Properties of crystals of the WC type: lattice parameter a, c-axis phonon-limited resistivity at 300 K and Drude plasma energy

This table collects calculated lattice parameter a, c-axis phonon-limited resistivity at 300 K and Drude plasma energy for 9 crystals of the WC type. All values come from r2SCAN calculations carried out in the unnamed plane-wave code.

| crystal | a (Å) | c-axis phonon-limited resistivity at 300 K (μΩ cm) | Drude plasma energy (eV) |
|---|---|---|---|
| ZnPt | 2.87 | 4.53 | 7.837 |
| AgPt | 2.79 | 4.55 | 7.182 |
| CdPd | 3.02 | 4.56 | 6.807 |
| AlNi | 2.72 | 2.67 | 6.263 |
| NbS | 3.30 | 13.05 | 6.125 |
| CuIr | 2.66 | 37.60 | 6.121 |
| MoP | 3.24 | 9.10 | 5.498 |
| TiAl | 2.87 | 68.47 | 4.795 |
| MoGe | 3.21 | 9.28 | 3.541 |

- In this table the highest Drude plasma energy belongs to ZnPt (7.837 eV) and the lowest to MoGe (3.541 eV).
- Crystals with a higher c-axis phonon-limited resistivity at 300 K tend to have a lower Drude plasma energy, although the relation is not strict.
- Compared with AlNi, AgPt has the higher c-axis phonon-limited resistivity at 300 K (4.55 μΩ cm against 2.67 μΩ cm) and yet the higher Drude plasma energy (7.182 eV against 6.263 eV).
- Close agreement in c-axis phonon-limited resistivity at 300 K between MoP and MoGe (9.10 μΩ cm against 9.28 μΩ cm) is not matched in Drude plasma energy, where the values are 5.498 eV and 3.541 eV.